Here are the minimum direct gaps of 13 crystals that contain niobium, as obtained from HSE06 calculations with VASP 6.6.1. All geometries come from an earlier relaxation with PBEsol. Unlike the other columns, the mean atomic mass comes from the formula, not from the calculations.

```
crystal                   minimum direct gap (eV)  mean atomic mass (u)
NaNbSO2 (P4/mmm)                              1.6                    36
Li4ScNbN4 (P2/m)                              1.9                    22
NbCu3Se3S (R3m)                               2.8                    69
NbTlO4 (Cmmm)                                 2.9                    60
TaNb2VO10 (Pm)                                3.3                    41
KNbO3 (cubic perovskite)                      3.3                    36
LaNbO4 (P-4m2)                                3.4                    49
K2Li8NbVO10 (P1)                              3.8                    20
Lu2NbVO8 (C2)                                 4.2                    52
LaNbO4 (Pmc2_1)                               4.3                    49
Ba2NbAlO6 (Fm-3m)                             4.5                    49
NbZn2AsO7 (C2/m)                              4.9                    37
Li7NbO6 (R3)                                  5.5                    17
```

In this table the minimum direct gap and the mean atomic mass show no clear relation. Li7NbO6 has the largest minimum direct gap in the table at 5.5 eV, and NaNbSO2 the smallest minimum direct gap at 1.6 eV.